### Computed minimum direct gaps for crystals that contain cadmium

The values in this table come from PBE calculations in Quantum ESPRESSO 7.5 and cover the minimum direct gaps of 16 crystals that contain cadmium. All calculations use structures relaxed beforehand with PBEsol. We take the mean atomic mass from the formula, not from the calculations.

```
crystal        structure  minimum direct gap (eV)  mean atomic mass (u)
Zn3Cd2HgSe6         P3m1                     0.21                 91.28
MgCd2O3             P3m1                     0.29                 49.52
ZnCdSnO4            Imma                     0.54                 51.50
Cd3TeO6           P2_1/c                     0.72                 56.08
Cd4HgS5              I-4                     0.81                 81.05
MgCdSe2             R-3m                     0.81                 73.66
Cd2AgBiO4         Pmc2_1                     1.01                 75.71
Zn3CdTe4              Pm                     1.04                102.37
ZnCd2SeS2           Imm2                     1.16                 72.22
CdS          zinc blende                     1.16                 72.23
CsKY2Cd2N4         I-42m                     1.17                 63.07
Zn4CdS5              R3m                     1.66                 53.42
Cd4Pb4SeS7            Cm                     1.67                 98.86
CaCdO2             P-4m2                     1.72                 46.12
MgCdS2               R3m                     1.95                 50.21
CdBiS2Cl            Pnma                     1.99                 84.19
```

CdBiS2Cl has the largest minimum direct gap in the table, at 1.99 eV, and Zn3Cd2HgSe6 the smallest, at 0.21 eV. The mean atomic mass does not follow the minimum direct gap in any clear way here. Among the 7 crystals that contain sulfur, the mean minimum direct gap is 1.49 eV, against 0.83 eV for all other entries.

Calculations of this kind do not show whether all of these crystals can be made, and some of them exist only on paper.